Ran 13 crystals of two elements in the unnamed code with PBE. The table lists the resulting density and volume per atom. Mean atomic mass was taken from the chemical formula. No calculation involved.

```
crystal             mean atomic mass (u)  density (g/cm³)  volume per atom (Å³)
Os3Br (Cu3Au type)                162.65             17.5                 15.44
SrTi (CsCl type)                   67.74              3.7                 30.13
Al4Cu (I4/mmm)                     34.29              3.7                 15.34
Ba3Mo (Cu3Au type)                126.98              5.6                 37.78
AgSi (R-3m)                        67.98              6.8                 16.67
SiCl5 (P-6m2)                      34.22              2.1                 27.67
PbSe (wurtzite)                   143.09              6.5                 36.78
HfC (P1)                           95.25             10.6                 14.91
CsC2 (P3_121)                      52.31              2.6                 33.37
HfTa (P6_3/mmc)                   179.72             10.7                 27.93
CsNi2 (I4/mmm)                     83.43              6.1                 22.57
Bi4Te3 (P-43m)                    174.10              7.4                 39.30
ZnCu (CsCl type)                   64.46              8.2                 13.02
```

The density of Os3Br is the highest here, 17.5 g/cm³. That of SiCl5 is the lowest, 2.1 g/cm³. Most crystals here follow one pattern. The higher the mean atomic mass, the higher the density. A few break it.

Ba3Mo is an exception with respect to ZnCu. Its mean atomic mass is higher (126.98 u against 64.46 u), but its density is lower (5.6 g/cm³ against 8.2 g/cm³). Density of Ba3Mo is lower than that of ZnCu. This is despite its heavier atoms. The reason is the volume per atom: 37.78 Å³ for Ba3Mo, 13.02 Å³ for ZnCu. Density is mean atomic mass divided by that volume.